**Results for point defects in crystals that contain gallium: change in volume per atom and distance to the site's neighbours**

Calculations with SevenNet-0 in SevenNet 0.13.0 provided the change in volume per atom and distance to the site's neighbours of 15 point defects in crystals that contain gallium, which are listed in the table below.

```
crystal,crystal structure,defect,change in volume (%),mean distance to neighbours (Å)
Ga3In3SbAs5,P3m1,"Ge-doped, cell of 48 atoms",0.0,2.54
GaIn2P3,P3m1,16.7% Si,1.5,2.52
Ga4InAs5,I-4,25% Be,-5.8,2.31
BaGa2H2,P-3m1,"O-doped, cell of 30 atoms",2.0,1.88
Ga5As4P,R3m,"Sb-doped, cell of 30 atoms",1.4,2.62
Ga2Te5,I4/m,25% Zn,-0.6,2.71
Al3GaO6,R3,"In-doped, cell of 40 atoms",1.9,2.15
GaAgSe2,I-42d,"S-doped, cell of 32 atoms",-1.0,2.47
GaAlN2,P-4m2,12.5% Si,12.0,2.29
AlGa4As5,R3m,"Fe-doped, cell of 30 atoms",-2.1,2.30
GaAl3N4,Pmc2_1,"Zn-doped, cell of 32 atoms",1.3,2.03
Ga2CS,Cm,"Zn-doped, +3.6% biaxial strain in the (10-10) plane, cell of 32 atoms",0.3,2.16
GaSb,zinc blende,"Ca-doped, cell of 32 atoms",2.4,3.05
AlGaFe3,R-3m,25% Cd,1.2,2.84
Ga5AsP4,I-4,"Ge-doped, cell of 40 atoms",0.0,2.45
```

The distance to the site's neighbours ranges from 1.88 Å for O-doped BaGa2H2 to 3.05 Å for Ca-doped GaSb. No clear trend connects the change in volume per atom with the distance to the site's neighbours among these crystals.